### Calculated change in volume per atom and distance to the site's neighbours of point defects in crystals that contain selenium

PBE calculations in VASP 6.6.1 give the change in volume per atom and distance to the site's neighbours of the 8 point defects in crystals that contain selenium listed here.

```
crystal,crystal structure,defect,change in volume (%),mean distance to neighbours (Å)
SnPbSeS,Pmm2,25% Ga,-4.109,2.95
Cd3Te2Se,C222,"Cu-doped, cell of 24 atoms",-2.765,2.64
SnPb4SeS4,R3m,25% Sb,-1.679,2.89
Zr2SeO3,Pmm2,"Hf-doped, cell of 24 atoms",-0.238,2.13
NaBiTeSe,P3m1,"Pb-doped, cell of 32 atoms",0.077,3.10
SnSeS,C2,"As-doped, cell of 24 atoms",0.330,2.72
MgSn2Se2S,P-3m1,"Cl-doped, cell of 24 atoms",1.536,3.04
GaInCu2Se4,I-4,"Ag-doped, cell of 32 atoms",1.567,2.62
```

No clear link between change in volume per atom and distance to the site's neighbours appears in these data. For the 4 crystals that contain sulfur, the mean distance to the site's neighbours is 2.90 Å. For the rest it is 2.62 Å. Of all entries, Pb-doped NaBiTeSe has the largest distance to the site's neighbours (3.10 Å) and Hf-doped Zr2SeO3 the smallest (2.13 Å).